**Table of shear modulus, lattice parameter c and bulk modulus for crystals of space group Cc that contain nitrogen**

For each of 7 crystals of space group Cc that contain nitrogen, the table records the shear modulus, lattice parameter c and bulk modulus as calculated with SevenNet-0+D3(BJ) in SevenNet 0.13.0.

```
crystal   shear modulus (GPa)   c (Å)  bulk modulus (GPa)
HfSiN2O                 45.71  5.3600                 130
ScAlGaN3                68.41  5.1148                 175
AlGaSbN3                59.25  5.1216                 127
AlGaInN3                82.93  5.2745                 176
TiSiN2O                 38.88  5.0684                  86
ZrSiN2O                 40.39  5.3712                 116
SiSnN2O                 43.51  5.2399                  67
```

The lattice parameter c ranges from 5.0684 Å for TiSiN2O to 5.3712 Å for ZrSiN2O. Across the table, the lattice parameter c does not follow the bulk modulus in any evident way. Moving one element down its group, as in TiSiN2O 5.0684 Å, ZrSiN2O 5.3712 Å, HfSiN2O 5.3600 Å, does not change the lattice parameter c in one direction throughout.